Crystals that contain strontium, with calculated minimum optical phonon frequency and density

This table gives the minimum optical phonon frequency and density of 9 crystals that contain strontium. The values come from SevenNet-0 calculations run in SevenNet.

```
crystal	structure	min. optical phonon at Γ (cm⁻¹)	density (g/cm³)
SrCa	P4/mmm	78.77	2.193
SrZr2PbO6	R3m	-131.27	6.311
SrHf2PbO6	P4mm	-69.88	8.638
BaSrRu2O6	Amm2	78.78	6.604
Sr2HfTaO6	P4/mmm	54.31	7.562
Sr3Ta2O8	R-3m	-101.99	5.886
Sr2NbAlO6	P4/mmm	66.29	5.199
SrPbO3	I4/mcm	-124.44	7.396
SrLiLaZr3O9	P3m1	-168.18	4.880
```

Among these crystals, the density is highest for SrHf2PbO6 (8.638 g/cm³). It is lowest for SrCa (2.193 g/cm³). The density varies without a clear pattern when the crystals are compared by minimum optical phonon frequency. SrCa and BaSrRu2O6 have nearly the same minimum optical phonon frequency, at 78.77 cm⁻¹ and 78.78 cm⁻¹. Their values of the density differ clearly, at 2.193 g/cm³ and 6.604 g/cm³. In this table, a negative phonon frequency stands for an imaginary one. Such a mode indicates that the structure is unstable as given.